## Progress table: density of states near the Fermi level and work function of films that contain nickel

Below are the density of states near the Fermi level and work function for 8 films that contain nickel. I obtained every value from r2SCAN calculations run in VASP.

```
crystal           crystal structure    film  DOS within 0.2 eV of the Fermi level (states/eV per atom)  work function (eV)
NiB(001)                       Cmcm   5.9 Å                                                        0.3                5.22
NiRuSiGe(001)                  P2_1   4.6 Å                                                        0.4                4.50
Al5Ni2PtRu2(110)             P4/mmm   8.5 Å                                                        0.4                4.81
HfAlNi(10-10)                 P-62m  17.7 Å                                                        0.5                3.95
NiH(110)                  rock salt  11.7 Å                                                        0.5                4.43
NiCu2Ag(110)                   P4mm   7.6 Å                                                        0.6                4.59
CaNiGe(100)                  P4/nmm  12.4 Å                                                        0.7                3.26
FeCo8Ni3(10-10)               P-31m   7.4 Å                                                        0.9                4.39
```

Among these results, CaNiGe(100) has the smallest work function (3.26 eV) and NiB(001) the largest work function (5.22 eV). As far as I can see, the density of states near the Fermi level tends to run against the work function: where the work function is larger, the density of states near the Fermi level is usually lower. I note an exception in NiCu2Ag(110) compared with HfAlNi(10-10): its work function is larger (4.59 eV versus 3.95 eV), while its density of states near the Fermi level is higher (0.6 states/eV per atom versus 0.5 states/eV per atom). NiH(110) and FeCo8Ni3(10-10) have nearly the same work function (4.43 eV and 4.39 eV), yet their density of states near the Fermi level differs clearly, at 0.5 states/eV per atom against 0.9 states/eV per atom.